Here are 10 point defects in crystals that contain germanium with their maximum gap near the Fermi level and distance to the site's neighbours, calculated with PBE using CP2K.

```json
[
  {"crystal": "Ge2SnTe2Se", "crystal structure": "P3m1", "defect": "Sb-doped, cell of 24 atoms", "max. gap near the Fermi level (eV)": 0.377, "mean distance to neighbours (Å)": 2.799},
  {"crystal": "HfGeSn2O8", "crystal structure": "Cmm2", "defect": "Ga-doped, cell of 24 atoms", "max. gap near the Fermi level (eV)": 1.613, "mean distance to neighbours (Å)": 2.041},
  {"crystal": "Ge3N4", "crystal structure": "P6_3/m", "defect": "Sb-doped, cell of 28 atoms", "max. gap near the Fermi level (eV)": 1.117, "mean distance to neighbours (Å)": 2.086},
  {"crystal": "ZrPtGe", "crystal structure": "half-Heusler", "defect": "Lu-doped, cell of 24 atoms", "max. gap near the Fermi level (eV)": 1.225, "mean distance to neighbours (Å)": 2.758},
  {"crystal": "HfGeO4", "crystal structure": "Cmmm", "defect": "6.25% F, −0.8% biaxial strain in the (010) plane", "max. gap near the Fermi level (eV)": 1.860, "mean distance to neighbours (Å)": 2.085},
  {"crystal": "GeSn3Te4", "crystal structure": "Cm", "defect": "25% As, +1.2% biaxial strain in the (10-10) plane", "max. gap near the Fermi level (eV)": 0.223, "mean distance to neighbours (Å)": 3.136},
  {"crystal": "GeO2", "crystal structure": "P4_2/mnm", "defect": "Ga-doped, cell of 24 atoms", "max. gap near the Fermi level (eV)": 1.049, "mean distance to neighbours (Å)": 1.982},
  {"crystal": "SiGeO4", "crystal structure": "Cmmm", "defect": "Ga-doped, +1% biaxial strain in the (001) plane, cell of 24 atoms", "max. gap near the Fermi level (eV)": 2.304, "mean distance to neighbours (Å)": 1.956},
  {"crystal": "Si2Ge", "crystal structure": "P3m1", "defect": "In-doped, cell of 24 atoms", "max. gap near the Fermi level (eV)": 0.212, "mean distance to neighbours (Å)": 2.556},
  {"crystal": "Si3Ge", "crystal structure": "Cmcm", "defect": "4.17% P", "max. gap near the Fermi level (eV)": 0.453, "mean distance to neighbours (Å)": 2.396}
]
```

Broadly speaking, a crystal with a larger maximum gap near the Fermi level has a smaller distance to the site's neighbours, but the pattern is not strict. Against this, Sb-doped Ge2SnTe2Se has a larger maximum gap near the Fermi level than In-doped Si2Ge (0.377 eV against 0.212 eV), while its distance to the site's neighbours is larger: 2.799 Å against 2.556 Å. Likewise, Lu-doped ZrPtGe has a larger maximum gap near the Fermi level than Ga-doped GeO2, 1.225 eV against 1.049 eV, but a larger distance to the site's neighbours, 2.758 Å against 1.982 Å. GeSn3Te4 with 25% As has the largest distance to the site's neighbours in the table, at 3.136 Å, and Ga-doped SiGeO4 the smallest, at 1.956 Å.